# Computed band gap and effective hole mass of crystals that contain hafnium

The table below lists the band gap and effective hole mass of 10 crystals that contain hafnium, calculated with PBE in CP2K. For the structure relaxation, LDA was used, which is not the method behind the values shown here. The mean atomic mass in the table is not a result of the calculations. It follows directly from the chemical formula.

```
crystal      structure  band gap (eV)  hole mass (mₑ)  mean atomic mass (u)
ZrHf3Pb4S12         Pm          0.978            0.54                    92
Hf2TeSO2          P2_1          1.874            0.60                    91
ZrHfPb2S6       Pmc2_1          0.961            0.56                    88
Zr3HfPb4S12         Pm          0.946            0.55                    83
Hf2NbIrO8         Cmm2          0.372            1.41                    64
Hf3TiSi2C6        P31m          0.624            0.62                    59
Hf2GeSnO8         Immm          2.206            1.65                    56
ZrHf2Ge3O9      P4/mmm          1.451            1.67                    54
Sr3HfTi2O9       P-3m1          2.296            1.13                    45
Zr2HfTiO8         Pmm2          2.747            1.50                    45
```

The effective hole mass ranges from 0.54 mₑ for ZrHf3Pb4S12 to 1.67 mₑ for ZrHf2Ge3O9. In most cases, the crystals whose mean atomic mass is higher are those whose effective hole mass is smaller. One exception is Hf2GeSnO8, whose mean atomic mass of 56 u is higher than the 45 u of Sr3HfTi2O9, whilst its effective hole mass, 1.65 mₑ, is larger than 1.13 mₑ. Averaged over the 4 crystals that contain sulfur, the effective hole mass comes to 0.56 mₑ. The other crystals average 1.33 mₑ.